We calculate the minimum direct gaps of 10 crystals that contain yttrium with WC, running GPAW, and collect the results in this table. All structures use geometries that PBEsol relaxed beforehand. The mean atomic mass column needs only the formula of each crystal, not a calculation.

| crystal | structure | minimum direct gap (eV) | mean atomic mass (u) |
|---|---|---|---|
| YScO3 | R3c | 4.57 | 36.37 |
| YTaO4 | P2/c | 4.38 | 55.64 |
| Y2HfTiO7 | Cm | 4.35 | 46.92 |
| LuYTa2O8 | P2 | 4.35 | 62.81 |
| YCl3 | P6_3/m | 3.99 | 48.81 |
| Y3TaO7 | Cmcm | 3.52 | 50.88 |
| YGaN2 | P-4m2 | 1.74 | 46.66 |
| YScAl2N4 | C2/m | 1.61 | 30.48 |
| KYHf2S6 | Amm2 | 1.23 | 67.73 |
| Y4InN5 | Immm | 0.82 | 54.05 |

Across these crystals, the minimum direct gap and the mean atomic mass do not relate in any obvious pattern.